### Table of density of states near the Fermi level, maximum atomic spin moment and defect formation energy for sulfur vacancies in crystals that contain sulfur

Below are 10 sulfur vacancies in crystals that contain sulfur with their density of states near the Fermi level, maximum atomic spin moment and defect formation energy. Each value was calculated in VASP with PBE+D3(BJ).

```
crystal   crystal structure                                               defect  DOS within 0.4 eV of the Fermi level (states/eV per atom)  max. spin moment of an atom (μB)  defect formation energy (eV)
VCrS4                 P-6m2            S vacancy (next to 3 V), cell of 23 atoms                                                      0.284                               0.0                          2.01
TiMoTeS3               P3m1            S vacancy (site 2 of 3), cell of 23 atoms                                                      0.327                               0.0                          1.75
VWS4                  P-6m2            S vacancy (next to 3 W), cell of 23 atoms                                                      0.341                               0.7                          3.44
VMoS4                 P-6m2           S vacancy (next to 3 Mo), cell of 23 atoms                                                      0.356                               0.7                          3.28
VMoSe2S2               P3m1           S vacancy (next to 3 Mo), cell of 23 atoms                                                      0.359                               0.8                          3.50
VMoSeS3                P3m1            S vacancy (site 3 of 3), cell of 23 atoms                                                      0.369                               0.7                          3.33
NbVW2S8                Pmm2            S vacancy (site 3 of 4), cell of 23 atoms                                                      0.378                               0.7                          3.63
ScVSe2S2               P3m1           S vacancy (next to 3 Sc), cell of 23 atoms                                                      0.442                               0.9                          1.48
NbVSnS6                  Cm  S vacancy (next to 2 Nb and 1 Sn), cell of 26 atoms                                                      0.458                               1.0                          1.79
VSeS                  P-6m2            S vacancy (site 1 of 2), cell of 35 atoms                                                      0.538                               0.8                          2.07
```

As a rule of thumb, a higher density of states near the Fermi level comes with a larger maximum atomic spin moment in this table. Some crystals do not follow it. One exception is the S vacancy in NbVW2S8. It has a higher density of states near the Fermi level than the S vacancy in VMoSe2S2 (0.378 states/eV per atom against 0.359 states/eV per atom), but its maximum atomic spin moment is smaller (0.7 μB against 0.8 μB).

Only neutral defects are included. The energies assume exchange of atoms with the pure elements.